Using VASP at the PBEsol level, I obtained the minimum optical phonon frequency, elastic constant C11 and density of states near the Fermi level of 8 crystals that contain arsenic, as listed below.

```
crystal    structure  min. optical phonon at Γ (cm⁻¹)  C11 (GPa)  DOS within 0.2 eV of the Fermi level (states/eV per atom)
Ga4Sb3As       P-43m                            55.36      86.13                                                       0.02
Li5TiAs2N     P4/mmm                            77.55     114.41                                                       0.15
InBAsP           R3m                            69.06     128.68                                                       0.30
CaYAsS        P4/mmm                           107.65     132.03                                                       0.04
Li2CuAs     P6_3/mmc                            59.92     159.10                                                       0.08
Sc2AsS          R-3m                           190.73     178.49                                                       0.37
WSiAs         P4/nmm                           115.08     241.85                                                       0.51
WAs           I4_1md                           100.68     332.74                                                       0.63
```

The elastic constant C11 is highest for WAs, with 332.74 GPa, and lowest for Ga4Sb3As, with 86.13 GPa. In most cases, the crystal with the higher elastic constant C11 also has the higher density of states near the Fermi level. One counterexample is CaYAsS compared with Li5TiAs2N. Its elastic constant C11 is higher (132.03 GPa versus 114.41 GPa), while its density of states near the Fermi level is lower (0.04 states/eV per atom versus 0.15 states/eV per atom). A further exception is Li2CuAs against InBAsP: Li2CuAs has the higher elastic constant C11 (159.10 GPa versus 128.68 GPa), but its density of states near the Fermi level is lower, at 0.08 states/eV per atom compared with 0.30 states/eV per atom.